Calculations with r2SCAN in VASP 6.6.1 gave the minimum direct gaps shown here. The set covers 11 crystals of space group R3m. The input structures had been relaxed with PBE first. The mean atomic mass was not computed in these runs. It is set by the composition.

| crystal | minimum direct gap (eV) | mean atomic mass (u) |
|---|---|---|
| MgTiO3 | 3.7 | 24.0 |
| CaTiO3 | 3.5 | 27.2 |
| AlInP2 | 1.9 | 50.9 |
| Zn2SeS | 1.9 | 60.4 |
| Mg3Zn4O7 | 1.8 | 31.9 |
| ScTaPd2Si2 | 1.4 | 82.5 |
| Mg2AsI | 1.2 | 62.6 |
| Zn2TeSe | 1.0 | 84.3 |
| InBP2 | 0.4 | 46.9 |
| AlIn3As4 | 0.3 | 83.9 |
| SnPbSeS | 0.3 | 109.2 |

A larger minimum direct gap usually goes with a lower mean atomic mass in this table. The trend fails for ScTaPd2Si2 against InBP2. Minimum direct gap: 1.4 eV and 0.4 eV. Mean atomic mass: 82.5 u and 46.9 u. The mean atomic mass of ScTaPd2Si2 is higher despite the larger minimum direct gap.